Below you will find 9 silicon vacancies in crystals that contain germanium. Their outward shift of the neighbours and maximum shift of a host atom were calculated with Tersoff, and LAMMPS 22 Jul 2025 was the program used.

| crystal | crystal structure | defect | mean outward shift of neighbours (Å) | max. shift of a host atom (Å) |
|---|---|---|---|---|
| Si3Ge | P-4m2 | Si vacancy (next to 4 Si), cell of 63 atoms | 0.21 | 0.211 |
| Si5Ge3 | Pmm2 | Si vacancy (site 5 of 5), cell of 31 atoms | 0.22 | 0.224 |
| Si7Ge5 | Cm | Si vacancy (site 6 of 7), cell of 35 atoms | 0.15 | 0.246 |
| Si3Ge4 | R3m | Si vacancy (site 2 of 6), cell of 41 atoms | 0.18 | 0.273 |
| Si4Ge | R3m | Si vacancy (site 7 of 8), cell of 29 atoms | -0.45 | 1.129 |
| SiGe3 | R-3m | Si vacancy, cell of 31 atoms | -0.59 | 2.444 |
| SiGe | R3m | Si vacancy (next to 1 Ge and 3 Si), +2.4% biaxial strain in the (0001) plane, cell of 31 atoms | -0.59 | 2.457 |
| Si5Ge7 | Cm | Si vacancy (site 4 of 5), cell of 35 atoms | -0.59 | 2.462 |
| Si2Ge | C2/m | Si vacancy (site 3 of 4), cell of 71 atoms | -0.59 | 2.466 |

Next, compare maximum shift of a host atom and outward shift of the neighbours. In this table, a larger maximum shift of a host atom usually goes along with a smaller outward shift of the neighbours. Looking closely, the Si vacancy in Si5Ge3 and the Si vacancy in Si3Ge do not fit the pattern. The maximum shift of a host atom is 0.224 Å for the Si vacancy in Si5Ge3 and 0.211 Å for the Si vacancy in Si3Ge, while the outward shift of the neighbours is 0.22 Å for the Si vacancy in Si5Ge3 and 0.21 Å for the Si vacancy in Si3Ge, so the outward shift of the neighbours of the Si vacancy in Si5Ge3 is larger.